Calculated mean nearest-neighbour distance and density for crystals that contain caesium

The table lists the mean nearest-neighbour distance and density of 12 crystals that contain caesium, calculated with PBEsol in VASP. The mean atomic mass is not a result of the calculations but follows directly from the chemical formula.

| crystal | structure | mean atomic mass (u) | mean nearest-neighbour distance (Å) | density (g/cm³) |
|---|---|---|---|---|
| CsRbSCl6 | P4_2/mmc | 51.5 | 2.587 | 3.08 |
| CsRbRe2N4F4 | C2 | 60.2 | 2.001 | 5.61 |
| CsGaSO | Pmm2 | 62.7 | 2.247 | 4.54 |
| CsAuO2 | P6_3/mmc | 90.5 | 2.415 | 9.08 |
| CsLuS2 | P6_3/mmc | 93.0 | 2.866 | 5.80 |
| Cs12Br5Cl3O2 | R32 | 96.9 | 3.096 | 4.02 |
| Cs2CuPbBr6 | Fm-3m | 101.6 | 2.850 | 5.23 |
| Cs2CuBiBr6 | P4/mmm | 101.8 | 2.875 | 5.03 |
| Cs2ZrI6 | Fm-3m | 124.3 | 3.121 | 4.83 |
| Cs2PbI5Br | I4mm | 131.9 | 3.160 | 5.17 |
| Cs2AgBiI6 | Fm-3m | 134.4 | 3.194 | 5.25 |
| Cs3RbAu7Sn2 | R3m | 161.6 | 2.938 | 8.82 |

The mean nearest-neighbour distance of Cs2AgBiI6, 3.194 Å, is the largest mean nearest-neighbour distance in the set. At the other end lies CsRbRe2N4F4, with 2.001 Å. Crystals with a larger mean nearest-neighbour distance tend to have a higher mean atomic mass. Comparing CsRbSCl6 with CsGaSO gives a counterexample. The mean nearest-neighbour distance of CsRbSCl6 (2.587 Å) exceeds that of CsGaSO (2.247 Å), while the mean atomic mass of CsRbSCl6 (51.5 u) is lower than that of CsGaSO (62.7 u). Cs12Br5Cl3O2 and Cs2CuBiBr6 do not follow the tendency either. The mean nearest-neighbour distance of Cs12Br5Cl3O2 (3.096 Å) is larger than that of Cs2CuBiBr6 (2.875 Å), and the mean atomic mass of Cs12Br5Cl3O2 (96.9 u) is nevertheless lower than that of Cs2CuBiBr6 (101.8 u).